The values in the table were not taken from experiment but calculated with G0W0@PBE in VASP 6.6.1: they gave the minimum direct gaps of 12 crystals that contain boron. We took the crystal structures as previously relaxed with r2SCAN+rVV10. We obtained the mean atomic mass from the formula of each crystal, not from the calculations.

```
crystal    structure  minimum direct gap (eV)  mean atomic mass (u)
BN               R3m                      6.4                 12.41
BN             P-6m2                      6.1                 12.41
BN          P6_3/mmc                      5.1                 12.41
AlB2N3          Fmm2                      5.1                 15.10
GaBN2           Aem2                      4.6                 27.14
BAs      zinc blende                      4.1                 42.87
GaBN2           Pmm2                      3.7                 27.14
GaBN2          P-62m                      3.7                 27.14
GaBN2          P-6m2                      3.1                 27.14
GaBN2           P3m1                      2.2                 27.14
InBN2          P-62m                      2.1                 38.41
GaBAsP           R3m                      2.0                 46.61
```

On the whole, the mean atomic mass was lower where the minimum direct gap was larger. This did not hold for BAs and GaBN2 (P3m1). Although the minimum direct gap was larger for BAs (4.1 eV) than for GaBN2 (P3m1) (2.2 eV), the mean atomic mass of BAs (42.87 u) was higher than that of GaBN2 (P3m1) (27.14 u). In this set, the minimum direct gap ranged from 2.0 eV for GaBAsP to 6.4 eV for BN (R3m).